Listed are 11 crystals that contain fluorine with their volume per atom and density, as calculated with PBE in the unnamed plane-wave code. Mean atomic mass is fixed by the formula and needs no calculation.

| crystal | structure | volume per atom (Å³) | mean atomic mass (u) | density (g/cm³) |
|---|---|---|---|---|
| BF | CsCl type | 10.96 | 14.9 | 2.3 |
| MgF2 | fluorite | 10.41 | 20.8 | 3.3 |
| Na3F2 | P-3m1 | 24.29 | 21.4 | 1.5 |
| KNaF2 | R-3m | 16.27 | 25.0 | 2.6 |
| CuF3 | Fmm2 | 13.61 | 30.1 | 3.7 |
| WCl2F4 | Imm2 | 29.90 | 47.2 | 2.6 |
| Ba2SnF6 | Fm-3m | 18.34 | 56.4 | 5.1 |
| Sn2F3 | R-3c | 18.12 | 58.9 | 5.4 |
| Zr5F | P-6m2 | 20.55 | 79.2 | 6.4 |
| PbF2 | rutile | 21.26 | 81.7 | 6.4 |
| LaY4F | P4/mmm | 38.28 | 85.6 | 3.7 |

LaY4F has the largest volume per atom in the table, at 38.28 Å³, and MgF2 the smallest, at 10.41 Å³. Crystals with a larger volume per atom generally have a higher mean atomic mass. The tendency does not hold for Na3F2 and Sn2F3: the volume per atom of Na3F2 is larger (24.29 Å³ against 18.12 Å³), while its mean atomic mass is lower (21.4 u against 58.9 u).